**Films with (101) faces: maximum atomic spin moment, density of states near the Fermi level and work function**

The table lists 18 films with (101) faces with their maximum atomic spin moment, density of states near the Fermi level and work function. I calculated all values with PBEsol in VASP.

| crystal | crystal structure | film | max. spin moment of an atom (μB) | DOS within 0.2 eV of the Fermi level (states/eV per atom) | work function (eV) |
|---|---|---|---|---|---|
| MnSn2(101) | I4/mcm | 6.2 Å | 2.863 | 0.776 | 4.297 |
| CoPd3Pt2(101) | – | 14 Å, Co at the surface | 2.129 | 1.538 | 5.051 |
| Sm2SbO2(101) | I4/mmm | 3.7 Å | 5.148 | 3.377 | 3.803 |
| SrCo2As2(101) | I4/mmm | 11.1 Å | 0.000 | 0.722 | 4.306 |
| CsFe2As2(101) | I4/mmm | 10.8 Å | 2.213 | 0.852 | 3.768 |
| Ti2Co(101) | I4/mmm | 11.3 Å | 0.001 | 1.056 | 3.179 |
| Al9Co8Ru2Ge(101) | – | 11 Å, Ge at the surface | 1.384 | 0.665 | 4.367 |
| NbVIr2(101) | – | 9 Å, V at the surface | 1.009 | 1.107 | 4.731 |
| BaCr2As2(101) | I4/mmm | 11.4 Å | 3.066 | 0.836 | 4.088 |
| CsMn2P2(101) | I4/mmm | 7.3 Å | 2.939 | 0.436 | 3.798 |
| LaCo2P2(101) | I4/mmm | 7.1 Å | 0.000 | 0.611 | 4.255 |
| BaMn2P2(101) | I4/mmm | 7.2 Å | 2.765 | 0.793 | 3.941 |
| FeNi(101) | P4/mmm | 12.1 Å | 2.739 | 0.811 | 5.045 |
| NdCo2Ge2(101) | I4/mmm | 7.3 Å | 3.143 | 1.800 | 4.511 |
| Al2Fe3Ni5(101) | – | 10 Å, Al at the surface | 2.490 | 0.718 | 4.796 |
| Al9Co8CuRu2(101) | – | 11 Å, Cu at the surface | 1.432 | 0.673 | 4.442 |
| LaCo2As2(101) | I4/mmm | 11.2 Å | 0.749 | 0.631 | 4.494 |
| SrFe2As2(101) | I4/mmm | 11.1 Å | 1.935 | 0.651 | 4.328 |

The work function is largest for CoPd3Pt2(101) and smallest for Ti2Co(101), at 5.051 eV and 3.179 eV respectively. Across this table, knowing the work function says little about the maximum atomic spin moment. For NdCo2Ge2(101) and LaCo2As2(101), a near match in work function (4.511 eV, 4.494 eV) comes with a clear gap in maximum atomic spin moment (3.143 μB, 0.749 μB).